The surface energy, maximum atomic spin moment and mean nearest-neighbour distance of films that contain iron

The table below lists the surface energy, maximum atomic spin moment and mean nearest-neighbour distance of 20 films that contain iron, all of which were calculated with PBEsol in GPAW.

```
crystal         crystal structure    film  surface energy (J/m²)  max. spin moment of an atom (μB)  mean nearest-neighbour distance (Å)
TiFeSb(110)          half-Heusler   4.2 Å                    1.6                              0.83                                 2.20
NbFe2(10-10)             P6_3/mmc   8.1 Å                    3.2                              2.07                                 2.44
MgFeF4(010)                  Cmmm   6.8 Å                    0.6                              3.55                                 1.96
Fe3Ge(111)             Cu3Au type   6.2 Å                    1.9                              2.22                                 2.50
GaFe3(110)                  Fm-3m   4.0 Å                    2.2                              2.58                                 2.41
FeCo2Ge(110)              Heusler   6.0 Å                    2.0                              2.86                                 2.40
Ga3Fe(001)               P4_2/mnm  16.2 Å                    1.9                              1.18                                 2.37
FeCoPd(110)                  I4mm   7.8 Å                    2.2                              2.93                                 2.41
MnAl2Fe(110)               P4/mmm   4.0 Å                    2.1                              2.69                                 2.55
AlFeF5(100)                  Immm   9.0 Å                    0.7                              3.59                                 1.82
RbZrFeAs2(100)              I-4m2   4.2 Å                    0.8                              2.62                                 2.64
CrFeB2(010)                Pmc2_1   8.1 Å                    3.7                              1.50                                 1.92
FeCo(110)               CsCl type   4.0 Å                    2.6                              2.79                                 2.35
FeNi(110)                  P4/mmm   8.7 Å                    2.8                              2.87                                 2.45
Fe3Sn(110)                  Fm-3m   8.4 Å                    1.7                              2.56                                 2.49
Fe2CoRh(110)              Heusler   4.1 Å                    2.3                              2.97                                 2.41
MnAlFe2(110)              Heusler   4.0 Å                    2.6                              1.57                                 2.31
Fe2Si(10-10)                P-3m1  13.5 Å                    2.6                              2.50                                 2.35
AlFeCoNi(110)                P4mm   6.1 Å                    2.0                              2.83                                 2.39
FeCo4(100)                   C2/m   7.1 Å                    2.9                              2.60                                 2.40
```

Within this set, the surface energy does not follow the maximum atomic spin moment in any recognisable way. The largest maximum atomic spin moment in the table belongs to AlFeF5(100) (3.59 μB), and the smallest to TiFeSb(110) (0.83 μB). The surface energy of GaFe3(110) and of RbZrFeAs2(100) differs clearly (2.2 J/m² and 0.8 J/m²) even though their maximum atomic spin moment is nearly identical (2.58 μB and 2.62 μB).